I calculated the density and entropy at 298 K for 7 crystals that contain caesium with PBEsol, using Quantum ESPRESSO 7.5, and put the results in the table below.

| crystal | structure | density (g/cm³) | entropy at 298 K (J/(K·mol of atoms)) |
|---|---|---|---|
| Cs3RbI4 | Pm-3m | 3.81 | 63 |
| Cs2RbI3 | P-3m1 | 4.57 | 61 |
| CsRb2I3 | P-3m1 | 4.42 | 60 |
| Cs3RbBr4 | Pm-3m | 3.70 | 58 |
| CsAu3Se2 | P-3m1 | 8.30 | 53 |
| CsLaS2 | R-3m | 4.43 | 40 |
| CsCaH3 | cubic perovskite | 3.13 | 22 |

The density ranges from 3.13 g/cm³ for CsCaH3 up to 8.30 g/cm³ for CsAu3Se2. In this set, knowing the entropy at 298 K doesn't tell you much about the density.